# Table of defect formation energy and gap between filled and empty levels: point defects in crystals that contain chlorine

For 8 point defects in crystals that contain chlorine I calculated the defect formation energy and gap between filled and empty levels with PBEsol, using GPAW. The results are in the table.

```
crystal      crystal structure                                                                    defect  defect formation energy (eV)  gap between filled and empty levels (eV)
K2PdCl4                 P4/mmm    Pd vacancy, +0.75% biaxial strain in the (001) plane, cell of 27 atoms                           3.5                                       0.0
MgAg6Cl8                 Fm-3m                                Cl vacancy (6-fold site), cell of 29 atoms                           1.4                                       0.0
Na4Br3Cl                P4/mmm  Xe interstitial, +1% biaxial strain in the (001) plane, cell of 33 atoms                           2.5                                       3.6
BaSrCl4                 P4/mmm                                         Cl interstitial, cell of 25 atoms                           1.0                                       0.0
CsAuCl3                 I4/mmm                                         Cl interstitial, cell of 31 atoms                           0.6                                       0.0
Bi2BrClO2                    –                                Br-on-Cl antisite, sheet, cell of 24 atoms                           0.2                                       2.6
K4Na4AsPCl2                 Pm                                Cl vacancy (site 2 of 2), cell of 23 atoms                           4.0                                       0.0
Ca3AsCl3                 Pm-3m                                       Cl-on-As antisite, cell of 28 atoms                           0.8                                       0.0
```

Of all entries, the Cl vacancy in K4Na4AsPCl2 comes out with the highest defect formation energy (4.0 eV). The lowest defect formation energy is that of the Br-on-Cl antisite in Bi2BrClO2, at 0.2 eV. There is no clear tendency linking gap between filled and empty levels and defect formation energy among these entries. I treat the defects as neutral and take the energies for exchange of atoms with the pure elements.